## Ionisation energy and band gap of films that contain cadmium, calculated values

Using the unnamed code at the r2SCAN+rVV10 level, I obtained the ionisation energy and band gap of 7 films that contain cadmium, as listed below. The structures used here had already been relaxed with r2SCAN.

```
crystal	crystal structure	film	ionisation energy (eV)	band gap (eV)
CdHClO(11-20)	P6_3mc	5.5 Å	7.619	3.450
Zn2CdHg3Se3S3(10-10)	P31m	6.2 Å	6.201	2.040
Zn2Cd2HgS5(11-20)	R3m	4.0 Å	6.180	2.432
ZnCd2Hg3Te3S3(010)	Cm	6.5 Å	5.579	1.250
Cd2Hg3Te3Se2(010)	Cm	9.2 Å	5.456	1.156
CdHg2Te2Se(11-20)	P3m1	4.6 Å	5.437	1.764
CdPbAsP(010)	Cc	12.9 Å	5.134	0.393
```

Crystals with a higher ionisation energy mostly have a larger band gap as well. I note an exception in Zn2CdHg3Se3S3(10-10) and Zn2Cd2HgS5(11-20): Zn2CdHg3Se3S3(10-10) has the higher ionisation energy (6.201 eV, against 6.180 eV for Zn2Cd2HgS5(11-20)), while its band gap of 2.040 eV is smaller than the 2.432 eV of Zn2Cd2HgS5(11-20). The 3 crystals that contain tellurium have a mean ionisation energy of 5.491 eV. For the others the mean is 6.284 eV. The ionisation energy is highest for CdHClO(11-20), with 7.619 eV, and lowest for CdPbAsP(010), with 5.134 eV.